Runs with PBE in VASP 6.6.1 give the minimum optical phonon frequency, density and maximum zone-centre phonon frequency without LO shift of 12 crystals of two elements shown below. The atomic mass column needs no calculation. Each value derives from the formula.

\begin{tabular}{lrrrrr}
\hline
crystal & structure & min. optical phonon at Γ (cm⁻¹) & mean atomic mass (u) & density (g/cm³) & max. phonon at Γ, no LO shift (cm⁻¹) \\
\hline
CdSe & wurtzite & 35 & 95.69 & 5.3 & 174 \\
Al2Sn & antifluorite & 165 & 57.56 & 3.8 & 176 \\
Hf2Co & antifluorite & 154 & 138.64 & 11.8 & 200 \\
Ga4N & Pm-3m & -130 & 58.58 & 5.8 & 215 \\
HfTa2 & cubic Laves & -27 & 180.13 & 14.9 & 228 \\
NiPd & P4/mmm & 180 & 82.56 & 10.4 & 237 \\
Al2In & I4/mmm & 47 & 56.26 & 4.6 & 252 \\
CoRh & WC type & 149 & 80.92 & 10.5 & 257 \\
NbAs & I4\_1md & 141 & 83.91 & 7.9 & 257 \\
FeCo3 & Cu3Au type & 189 & 58.16 & 8.7 & 290 \\
AlPt2 & I4/mmm & 66 & 139.05 & 15.5 & 337 \\
Sn3N4 & I-43d & 76 & 58.88 & 6.4 & 681 \\
\hline
\end{tabular}

The density ranges from 3.8 g/cm³ for Al2Sn to 15.5 g/cm³ for AlPt2. Crystals with a higher density tend to have a higher mean atomic mass as well.

Compare FeCo3 with CdSe: the density of FeCo3 is higher at 8.7 g/cm³ (against 5.3 g/cm³), but its mean atomic mass of 58.16 u is lower than the 95.69 u of CdSe. Although its atoms are heavier, CdSe is the less dense crystal. The reason is space: the volume per atom of CdSe is 29.842 Å³, while that of FeCo3 is 11.106 Å³. Since density equals mean atomic mass divided by volume per atom, this outweighs the heavier atoms. A negative value in the table stands for an imaginary frequency. Any imaginary frequency shows that the structure is not stable in this form.